Crystals that contain lithium: volume per atom, maximum zone-centre phonon frequency without LO shift and minimum optical phonon frequency

Here the volume per atom, maximum zone-centre phonon frequency without LO shift and minimum optical phonon frequency of 11 crystals that contain lithium are shown. Each value was calculated in GPAW, with WC as the method.

| crystal | structure | volume per atom (Å³) | max. phonon at Γ, no LO shift (cm⁻¹) | min. optical phonon at Γ (cm⁻¹) |
|---|---|---|---|---|
| Li2O | antifluorite | 8.36 | 530.2 | 445 |
| LiAl2Ni | Heusler | 12.54 | 483.7 | 217 |
| LiAl2Pd | Heusler | 13.97 | 432.0 | 194 |
| LiAl2Pt | Heusler | 13.92 | 428.9 | 192 |
| LiAl2Cu | Heusler | 13.58 | 426.8 | 182 |
| LiSc2Rh | Heusler | 17.16 | 399.2 | 151 |
| LiInAg2 | Heusler | 17.29 | 309.8 | 92 |
| SrLiGaP2 | I-4m2 | 19.50 | 438.5 | 82 |
| LiAg2Sb | Heusler | 18.41 | 253.5 | 81 |
| LiAlS2 | P3m1 | 19.64 | 563.6 | 78 |
| LiInSe2 | P-4m2 | 25.74 | 355.7 | 57 |

It can be seen that volume per atom and minimum optical phonon frequency mostly run in opposite directions: the crystals with a larger volume per atom usually have a lower minimum optical phonon frequency. An exception to this tendency is formed by LiAl2Pd and LiAl2Cu. The volume per atom of LiAl2Pd is larger (13.97 Å³ against 13.58 Å³), yet its minimum optical phonon frequency (194 cm⁻¹) is higher than that of LiAl2Cu (182 cm⁻¹). A single element is replaced by the next one down its group in the series LiAl2Ni 12.54 Å³, LiAl2Pd 13.97 Å³, LiAl2Pt 13.92 Å³. Here the volume per atom does not change in one direction throughout.